Using VASP at the r2SCAN level, we computed the shear modulus and density of 6 crystals of space group R3c that contain oxygen. The table collects these results.

| crystal | shear modulus (GPa) | density (g/cm³) |
|---|---|---|
| ScAlO3 | 110.64 | 4.08 |
| ScGaO3 | 83.66 | 5.06 |
| AlGaO3 | 134.14 | 5.30 |
| AlInO3 | 109.44 | 6.19 |
| RuSbO3 | 41.94 | 7.51 |
| AlBiO3 | 77.61 | 8.55 |

Of the crystals in the table, AlBiO3 has the highest density, 8.55 g/cm³, and ScAlO3 has the lowest, 4.08 g/cm³. In most cases, the crystal with the higher shear modulus has the lower density. AlGaO3 and ScAlO3 go against this. The shear modulus is higher for AlGaO3 (134.14 GPa) than for ScAlO3 (110.64 GPa), whereas the density of AlGaO3, 5.30 g/cm³, is higher than that of ScAlO3, 4.08 g/cm³. Although ScAlO3 and AlInO3 agree closely in shear modulus (110.64 GPa and 109.44 GPa), the density of ScAlO3 is 4.08 g/cm³ and that of AlInO3 is 6.19 g/cm³.